Table of Drude plasma energy, phonon-limited resistivity at 300 K and bulk modulus for crystals that contain silver

Listed below are 10 crystals that contain silver together with their Drude plasma energy, phonon-limited resistivity at 300 K and bulk modulus. All values were calculated with PBEsol using the unnamed code.

| crystal | Drude plasma energy (eV) | resistivity from phonons at 300 K (μΩ cm) | bulk modulus (GPa) |
|---|---|---|---|
| Cu2Ag (cubic Laves) | 6.84 | 4.22 | 142 |
| InAg2Au (P-6m2) | 7.11 | 6.70 | 104 |
| AgIrRuMo (P3m1) | 6.12 | 14.96 | 249 |
| InCu4Ag (F-43m) | 6.95 | 7.86 | 130 |
| Y3Zn2Ag (P4/mmm) | 3.18 | 61.01 | 69 |
| MgAg (CsCl type) | 8.51 | 3.79 | 72 |
| TiGa2Ag (P-6m2) | 3.92 | 29.59 | 114 |
| CuAg (WC type) | 8.56 | 3.34 | 136 |
| Al2Cu3Ag (P3m1) | 7.25 | 6.51 | 127 |
| InAgAu2 (P3m1) | 6.59 | 9.22 | 114 |

Drude plasma energy and phonon-limited resistivity at 300 K tend to run in opposite directions: where the Drude plasma energy is higher, the phonon-limited resistivity at 300 K is mostly lower. This does not hold for every pair. InAg2Au has a higher Drude plasma energy than Cu2Ag (7.11 eV against 6.84 eV), but a higher phonon-limited resistivity at 300 K (6.70 μΩ cm against 4.22 μΩ cm).